For 15 crystals of space group P-3m1, the products of resistivity and mean free path listed here were calculated with PBEsol, using GPAW 26.7.0. The mean atomic mass in the table is not a result of the calculations but follows from the formula.

```
crystal   resistivity × mean free path (×10⁻¹⁶ Ω m²)  mean atomic mass (u)
Na2Li                                           13.7                  17.6
LiTiS2                                          14.3                  29.7
Ti2VC3                                          12.7                  30.5
ZrTi2C3                                         25.0                  37.2
SrAl2Si2                                        60.6                  39.6
Al3Fe2Ni                                        12.9                  41.9
AlNi                                             8.7                  42.8
Zr2VC3                                          13.8                  44.9
LiTiSe2                                         15.4                  53.2
YAl2Ge2                                         17.8                  57.6
LiTiTe2                                         19.9                  77.5
Al3Pt2                                          17.1                  94.2
TaNbC                                           26.9                  95.3
GaAg3                                            8.9                  98.3
Nb2W                                             5.9                 123.2
```

Between Nb2W and SrAl2Si2 lies the full spread in product of resistivity and mean free path, from 5.9 ×10⁻¹⁶ Ω m² to 60.6 ×10⁻¹⁶ Ω m². Judging from this table, the mean atomic mass says little about the product of resistivity and mean free path. Going down the group in the series LiTiS2 14.3 ×10⁻¹⁶ Ω m², LiTiSe2 15.4 ×10⁻¹⁶ Ω m², LiTiTe2 19.9 ×10⁻¹⁶ Ω m², the product of resistivity and mean free path increases throughout.